The table below gives the bulk modulus, formation energy and transverse speed of sound of 15 crystals that contain tin, calculated with MACE-MPA-0+D3(BJ) in MACE 0.3.16.

```
crystal	structure	bulk modulus (GPa)	formation energy (eV/atom)	transverse speed of sound (km/s)
CdSn5O6	Cm	50	-1.41	1.639
Hg2GeSnAsP3	P1	71	0.06	1.668
BeSnS2	Cm	39	-0.61	2.255
La2SnPbO6	R-3	83	-2.60	2.260
Ba2ZrHf3Sn2O12	Cm	148	-3.15	2.823
MgZnSnO4	Pmc2_1	94	-2.08	2.908
Si2SnCO8	C2	47	-2.08	2.973
SnTeO4	Cmmm	175	-1.47	3.011
SiGeSnN4	P2_1/m	169	-0.42	3.318
SiGe3Sn2N8	C2	177	-0.23	3.536
Ca2TiSnO6	R3	135	-2.91	3.618
Ti2SnPbO6	P4/mmm	193	-2.45	3.626
Li2SnTeO6	R3	137	-1.81	3.891
SnSiO4	I4_1md	219	-2.29	3.952
Si7SnC8	Cm	211	-0.16	6.055
```

The highest transverse speed of sound in the table belongs to Si7SnC8 (6.055 km/s). The lowest transverse speed of sound belongs to CdSn5O6 (1.639 km/s). Taken as a whole, the table suggests that a higher bulk modulus usually accompanies a higher transverse speed of sound. An exception is Si2SnCO8 compared with La2SnPbO6: although the transverse speed of sound of Si2SnCO8 is higher (2.973 km/s against 2.260 km/s), its bulk modulus is lower (47 GPa against 83 GPa). Splitting the table, the 5 entries that contain silicon average 3.967 km/s in transverse speed of sound, compared with 2.770 km/s for the others. Comparing Si2SnCO8 with SnTeO4 shows that similar transverse speeds of sound (2.973 km/s, 3.011 km/s) can coexist with quite different bulk moduli (47 GPa, 175 GPa).